**Calculated effective hole mass and band gap of crystals of space group P3m1**

We begin with a table of 10 crystals of space group P3m1. It shows the effective hole mass and band gap of each crystal, calculated in ABINIT 10.8.3 with PBEsol.

| crystal | hole mass (mₑ) | band gap (eV) |
|---|---|---|
| Al3Ga2InN6 | 0.661 | 0.997 |
| Ga2BP3 | 0.240 | 0.733 |
| Mg2ZnCdTe4 | 0.306 | 1.116 |
| AlBN2 | 0.834 | 3.996 |
| Ga5InP6 | 0.303 | 0.845 |
| Al2AsP | 0.327 | 1.603 |
| YAlN2 | 1.868 | 1.755 |
| ScAl2N3 | 1.768 | 2.845 |
| ZnCd5Se4S2 | 0.232 | 0.574 |
| ScAlN2 | 3.072 | 3.087 |

Among these crystals, the band gap is largest for AlBN2 and smallest for ZnCd5Se4S2, with values of 3.996 eV and 0.574 eV respectively. The table suggests a connection between band gap and effective hole mass. Crystals with a larger band gap usually show a larger effective hole mass as well. The tendency does not hold for every pair. Compare AlBN2 and YAlN2: AlBN2 has the larger band gap (3.996 eV against 1.755 eV), while its effective hole mass is smaller (0.834 mₑ against 1.868 mₑ). It is useful to divide the table into two groups. For the 6 crystals that contain aluminium, the mean band gap is 2.381 eV. For the other crystals it is 0.817 eV.